**Elastic constant C12 and estimated Vickers hardness for a set of crystals of space group I-4**

Calculations with PET-MAD-S 1.6+D3(BJ) in UPET 0.3.1 gave the elastic constant C12 and estimated Vickers hardness of 7 crystals of space group I-4, which are listed here.

| crystal | C12 (GPa) | estimated Vickers hardness (GPa) |
|---|---|---|
| Al5AsN4 | 99 | 15.2 |
| Ga4SbAsP2 | 49 | 6.4 |
| AlGa4P5 | 48 | 7.5 |
| AlGa4As5 | 40 | 6.2 |
| Ga4InAs5 | 37 | 5.7 |
| Al5Sb4As | 35 | 4.6 |
| AlGa4Sb5 | 33 | 4.2 |

The estimated Vickers hardness and the elastic constant C12 generally rise together across the table. The tendency does not hold for AlGa4P5 and Ga4SbAsP2. Although AlGa4P5 has the higher estimated Vickers hardness, 7.5 GPa compared with 6.4 GPa, its elastic constant C12 of 48 GPa is lower than the 49 GPa of Ga4SbAsP2. In the series AlGa4P5 7.5 GPa, AlGa4As5 6.2 GPa, AlGa4Sb5 4.2 GPa, one element is replaced by the next one down its group, and the estimated Vickers hardness falls at each step.